Calculations with r2SCAN+D4, run in VASP, supply the effective electron mass and effective hole mass of the 11 crystals of three elements in the table. The structures we use had previously been relaxed with a different method, PBE+D3(BJ). The formula alone determines the mean atomic mass, so this column is not a calculated result.

| crystal | electron mass (mₑ) | hole mass (mₑ) | mean atomic mass (u) |
|---|---|---|---|
| BiSbTe3 (P2/m) | 0.10 | 0.053 | 142.7 |
| Bi2Te2S (R-3m) | 0.08 | 0.086 | 141.0 |
| Bi4Se5S (C2/m) | 0.14 | 0.149 | 126.3 |
| InSbSe3 (R3m) | 0.18 | 0.402 | 94.7 |
| GaIn3Se4 (P3m1) | 0.11 | 0.211 | 91.3 |
| GaInSe2 (P-3m1) | 0.12 | 0.221 | 85.6 |
| GaInSe2 (R3m) | 0.11 | 0.205 | 85.6 |
| AlInS3 (Cm) | 0.40 | 0.780 | 47.6 |
| AgSO3 (P2_1/m) | 1.01 | 2.380 | 37.6 |
| Al2PN (P-6m2) | 0.16 | 1.204 | 24.7 |
| AlBN2 (R3) | 0.53 | 1.435 | 16.5 |

As a rule, the crystals with the larger effective electron mass also show the larger effective hole mass. One exception involves Bi4Se5S and GaIn3Se4. Although Bi4Se5S has the larger effective electron mass, with 0.14 mₑ against 0.11 mₑ, its effective hole mass of 0.149 mₑ is smaller than that of GaIn3Se4, 0.211 mₑ. Averaged over the 5 crystals that contain selenium, the effective electron mass comes to 0.13 mₑ, compared with 0.38 mₑ for the rest. AgSO3 has the largest effective electron mass in the table, 1.01 mₑ, and Bi2Te2S the smallest, 0.08 mₑ.